## Films with (11-20) faces: density of states near the Fermi level, work function, surface energy and mean nearest-neighbour distance

For 15 films with (11-20) faces, the density of states near the Fermi level, work function, surface energy and mean nearest-neighbour distance were computed at the r2SCAN level in VASP and are listed here.

| crystal | crystal structure | film | DOS within 0.2 eV of the Fermi level (states/eV per atom) | work function (eV) | surface energy (J/m²) | mean nearest-neighbour distance (Å) |
|---|---|---|---|---|---|---|
| Lu(11-20) | hcp | 10.4 Å | 1.71 | 3.2 | 1.227 | 3.334 |
| AgAu(11-20) | WC type | 8.6 Å | 0.33 | 4.5 | 1.062 | 2.790 |
| SrAl2GaAs(11-20) | P3m1 | 6.4 Å | 0.30 | 3.8 | 0.712 | 2.657 |
| IrRu(11-20) | R-3m | 5.4 Å | 1.12 | 4.8 | 3.109 | 2.544 |
| MoP(11-20) | WC type | 6.4 Å | 0.69 | 4.6 | 2.494 | 2.402 |
| Zr2CN(11-20) | R-3m | 4.9 Å | 0.35 | 3.2 | 3.317 | 2.250 |
| ZrHfN2(11-20) | P-6m2 | 9.4 Å | 0.41 | 3.9 | 2.620 | 2.170 |
| TaN(11-20) | WC type | 8.8 Å | 0.48 | 4.6 | 3.457 | 2.155 |
| TaNbN2(11-20) | P-6m2 | 8.8 Å | 0.51 | 4.4 | 3.317 | 2.149 |
| HfNbC2(11-20) | P-6m2 | 6.4 Å | 0.53 | 3.7 | 3.477 | 2.132 |
| HfTaN2(11-20) | P-6m2 | 7.5 Å | 0.47 | 4.2 | 2.533 | 2.112 |
| HfWC(11-20) | P3m1 | 7.7 Å | 0.63 | 3.5 | 3.168 | 2.108 |
| YB2(11-20) | P6/mmm | 8.2 Å | 0.34 | 3.0 | 2.099 | 2.048 |
| Ti4CN3(11-20) | R-3m | 6.0 Å | 0.53 | 3.5 | 3.196 | 2.007 |
| NbSi3C4(11-20) | R3m | 7.8 Å | 0.17 | 4.3 | 2.307 | 1.860 |

The largest work function in the table was found for IrRu(11-20), at 4.8 eV. The smallest work function was that of YB2(11-20), at 3.0 eV. The work function did not follow the mean nearest-neighbour distance in any clear way here.